# Films with (001) faces and their calculated mean nearest-neighbour distance and surface energy

In this exercise we examine 13 films with (001) faces. The table reports their mean nearest-neighbour distance and surface energy, each calculated with PET-MAD-S 1.6 as implemented in UPET.

```
crystal	crystal structure	film	mean nearest-neighbour distance (Å)	surface energy (J/m²)
KSbSe2(001)	P2/c	6.3 Å	2.7238	0.14
IrTe2(001)	Pa-3	6.5 Å	2.6256	0.36
LuVO4(001)	I4_1/a	11.0 Å	1.8054	0.81
ScTaO4(001)	P2/c	7.7 Å	1.9215	1.61
CdSe2O5(001)	C2/c	10.4 Å	1.7593	0.28
Zr2Ti3N5(001)	C2/m	4.9 Å	2.0476	2.21
Nb(001)	bcc	21.5 Å	2.8321	2.51
HfTiO4(001)	P2/c	7.7 Å	1.9370	1.32
CaSi(001)	Cmcm	11.7 Å	2.7362	0.91
AgAu2Sn(001)	Cmcm	4.9 Å	2.8649	0.58
NiPdGe(001)	P4/nmm	12.4 Å	2.4213	1.17
PbS(001)	rock salt	8.8 Å	2.8924	0.33
YSc4N5(001)	I4/m	6.9 Å	2.2099	1.30
```

The mean nearest-neighbour distance ranges from 1.7593 Å for CdSe2O5(001) to 2.8924 Å for PbS(001). No clear tendency links the mean nearest-neighbour distance with the surface energy in this set of crystals. The mean nearest-neighbour distance hardly distinguishes Nb(001) (2.8321 Å) from AgAu2Sn(001) (2.8649 Å). The surface energy, however, does: 2.51 J/m² for Nb(001), 0.58 J/m² for AgAu2Sn(001).